## Crystals that contain zinc compared by Fermi velocity and density of states near the Fermi level

Below are the Fermi velocity and density of states near the Fermi level of 11 crystals that contain zinc. Each value was computed with PBE in Quantum ESPRESSO 7.5. Structural relaxation preceded the calculations and was done with PBEsol.

```
crystal           mean Fermi velocity (×10⁵ m/s)  DOS within 0.2 eV of the Fermi level (states/eV per atom)
ZnCu (CsCl type)                           12.93                                                        0.2
YTaZnRe (F-43m)                             3.31                                                        0.7
Hf3Zn (Pmm2)                                2.13                                                        0.9
ZnPbSeS (P4/mmm)                            7.19                                                        0.2
ZnCd (WC type)                             12.67                                                        0.3
ZnCu2 (I4/mmm)                             10.41                                                        0.3
ZnRe2 (I4/mmm)                              5.20                                                        0.4
ZnCd2Pt (P4/mmm)                            9.74                                                        0.3
Zn2Au (I4/mmm)                             12.00                                                        0.3
ScTaZnRe (F-43m)                            3.35                                                        0.6
ZnCdTe2 (P4/mmm)                            5.42                                                        0.5
```

In most of the table, where the density of states near the Fermi level is higher, the Fermi velocity is lower. ZnCd and ZnPbSeS run against this tendency. Although the density of states near the Fermi level of ZnCd is higher, 0.3 states/eV per atom as against 0.2 states/eV per atom, its Fermi velocity (12.67 ×10⁵ m/s) is higher than that of ZnPbSeS (7.19 ×10⁵ m/s).

Whether every crystal listed here can actually be made is not settled by such calculations, and some are known only on paper.